Table of lattice parameter c and density of states near the Fermi level for crystals of space group Pm that contain silicon

None of the values in this table are measured. The lattice parameter c and density of states near the Fermi level of these 9 crystals of space group Pm that contain silicon come from revPBE calculations carried out in SIESTA.

| crystal | c (Å) | DOS within 0.2 eV of the Fermi level (states/eV per atom) |
|---|---|---|
| Co3PdSi2Ge2 | 6.216 | 0.481 |
| Ni4Si3Ge | 5.729 | 0.279 |
| ZrTi2CoSi4 | 6.864 | 0.647 |
| CoNi2PtSi4 | 5.836 | 0.317 |
| Pt4Si3Ge | 6.103 | 0.250 |
| ZrTi2NiSi4 | 6.939 | 0.624 |
| NiRu3Si4 | 6.343 | 0.471 |
| ZrTi2PtSi4 | 6.997 | 0.572 |
| ZrTi2PdSi4 | 7.032 | 0.624 |

If we sort the table by density of states near the Fermi level, ZrTi2CoSi4 comes out on top with 0.647 states/eV per atom and Pt4Si3Ge at the bottom with 0.250 states/eV per atom. In most cases, going to a crystal with a larger lattice parameter c also brings a higher density of states near the Fermi level. ZrTi2PtSi4 and ZrTi2CoSi4 run against this: ZrTi2PtSi4 has the larger lattice parameter c (6.997 Å against 6.864 Å), yet its density of states near the Fermi level is lower (0.572 states/eV per atom against 0.647 states/eV per atom).

It is worth remembering that these calculations do not settle whether the crystals can be made. Several of them may exist only on paper.